The table lists density of states near the Fermi level, lattice parameter c and volume per atom for 17 crystals of the WC type. All values were calculated with LDA in SIESTA 5.4.2.

| crystal | DOS within 0.2 eV of the Fermi level (states/eV per atom) | c (Å) | volume per atom (Å³) |
|---|---|---|---|
| MgBi | 0.505 | 4.60 | 26.504 |
| SnSb | 0.489 | 5.59 | 26.490 |
| AlSb | 0.502 | 4.92 | 22.020 |
| ZrHf | 0.907 | 5.02 | 21.214 |
| MoSb | 0.486 | 3.58 | 19.275 |
| HfSe | 0.070 | 3.60 | 18.436 |
| AgPt | 0.382 | 4.71 | 15.312 |
| TaP | 0.152 | 3.29 | 15.176 |
| NbCu | 0.758 | 4.56 | 14.408 |
| NiAg | 1.112 | 4.31 | 13.233 |
| LiIr | 0.606 | 4.28 | 12.742 |
| NbN | 0.123 | 2.85 | 10.547 |
| CoCu | 1.158 | 4.11 | 10.507 |
| TiC | 0.180 | 2.66 | 10.323 |
| WN | 0.485 | 2.86 | 9.940 |
| MoN | 0.525 | 2.82 | 9.824 |
| CrN | 0.636 | 2.56 | 7.691 |

The lattice parameter c is largest for SnSb and smallest for CrN, at 5.59 Å and 2.56 Å respectively. Crystals with a larger lattice parameter c mostly have a larger volume per atom as well.

The trend does not hold for NbCu and MoSb. Although the lattice parameter c of NbCu is larger (4.56 Å versus 3.58 Å), its volume per atom is smaller (14.408 Å³ versus 19.275 Å³). The tendency also fails for ZrHf and MgBi. Although ZrHf has the larger lattice parameter c of the two (5.02 Å versus 4.60 Å), its volume per atom is smaller: 21.214 Å³ against 26.504 Å³. Close in lattice parameter c, at 4.60 Å and 4.56 Å, the crystals MgBi and NbCu are far apart in volume per atom, at 26.504 Å³ and 14.408 Å³.

With LDA, calculated volumes usually come out slightly small, so the densities are slightly high.